Elastic constant C11, bulk modulus and density across crystals that contain vanadium

The elastic constant C11, bulk modulus and density shown below for 11 crystals that contain vanadium were calculated with HSE06, with every run done in the unnamed plane-wave code.

```
crystal,C11 (GPa),bulk modulus (GPa),density (g/cm³)
VAu3 (Cu3Au type),164,130,15.24
V2In (I4/mmm),266,149,7.63
KBaV2O6 (Fm-3m),352,204,5.51
TaV2 (cubic Laves),261,220,10.61
V6CoRh (Pm-3),472,247,7.68
V2FeMo (Heusler),495,249,8.29
VMo (CsCl type),416,251,8.67
V2FeW (Heusler),485,252,10.99
V6CN2 (P-31m),501,302,6.23
TaV2N3 (R32),675,371,9.80
VMo3N4 (P-3m1),686,387,8.67
```

The bulk modulus ranges from 130 GPa for VAu3 to 387 GPa for VMo3N4. Where the elastic constant C11 is higher, the bulk modulus is usually higher too.

Compare V2In and TaV2. The elastic constant C11 of V2In (266 GPa) is higher than that of TaV2 (261 GPa), but the bulk modulus of V2In (149 GPa) is lower than that of TaV2 (220 GPa). The 3 crystals that contain nitrogen have a mean bulk modulus of 353 GPa, compared with 213 GPa for the rest.